Below are the distance to the site's neighbours and change in volume per atom for 17 point defects in crystals that contain antimony, calculated with PBE as implemented in CP2K 2026.2.

```
crystal,crystal structure,defect,mean distance to neighbours (Å),change in volume (%)
LaPtSb,half-Heusler,"Cd-doped, cell of 24 atoms",3.057,0.5
LaRu2SbO6,R3,8.33% N,1.797,2.2
LaSbTe,Cmme,"Nb-doped, +0.8% biaxial strain in the (110) plane, cell of 24 atoms",3.223,-0.4
Al2GaInSb4,Pm,"Ge-doped, cell of 32 atoms",2.772,0.8
Ga3Sb2As,P3m1,"Zn-doped, cell of 24 atoms",2.627,-0.7
Sr3SbN,Pm-3m,"Bi-doped, cell of 35 atoms",3.725,0.4
ZnGeSb2,P-4m2,"Hg-doped, cell of 32 atoms",3.089,0.8
TaNb5Sb6,Cm,8.33% Si,2.653,-1.8
TaNbSb2,Imm2,25% Se,2.727,-4.0
RuSb2,Pnnm,"Ir-doped, −2.4% biaxial strain in the (001) plane, cell of 24 atoms",2.661,0.9
In4Sb3As,Amm2,25% Cd,2.797,-1.3
PtSb2,Pa-3,12.5% Bi,2.834,1.6
Al3Ga3Sb4As2,Cm,25% Sn,2.672,0.2
Al3In2Sb5,R3m,25% Si,2.678,-1.9
Al3GaSb4,R3m,16.7% Zn,2.697,-0.4
In2SbP,R3m,25% Si,2.614,0.2
GaInSbAs,P3m1,25% Sn,2.800,1.5
```

Looking at the change in volume per atom, the extremes are LaRu2SbO6 with 8.33% N at 2.2 % and TaNbSb2 with 25% Se at -4.0 %. The change in volume per atom does not follow the distance to the site's neighbours in any clear way in this set. TaNb5Sb6 with 8.33% Si and Ir-doped RuSb2 have nearly the same distance to the site's neighbours (2.653 Å and 2.661 Å), yet their change in volume per atom differs clearly, at -1.8 % and 0.9 %.